## Computed effective electron mass and minimum direct gap of single layers

Here we look at 8 single layers. For each one the table gives effective electron mass and minimum direct gap, calculated with r2SCAN using GPAW 26.7.0. Before these calculations, each structure had been relaxed with rev-vdW-DF2.

```
crystal,electron mass (mₑ),minimum direct gap (eV)
Pb2TeSe,0.166,1.181
LiSbO2,0.336,3.309
W2TeSe3,0.487,1.581
WS2,0.315,2.018
ScGe2SbSe5,0.294,0.886
Ge2SeS,0.278,1.595
Pb4Te2SeS,0.700,0.594
Sn4SeS3,0.204,1.352
```

LiSbO2 has the largest minimum direct gap in the table, 3.309 eV. At the other end, Pb4Te2SeS has the smallest minimum direct gap, 0.594 eV. The minimum direct gap and the effective electron mass show no clear relation in this table. Averaged over the 3 crystals that contain tellurium, the minimum direct gap is 1.119 eV. Averaged over all other crystals, it is 1.832 eV.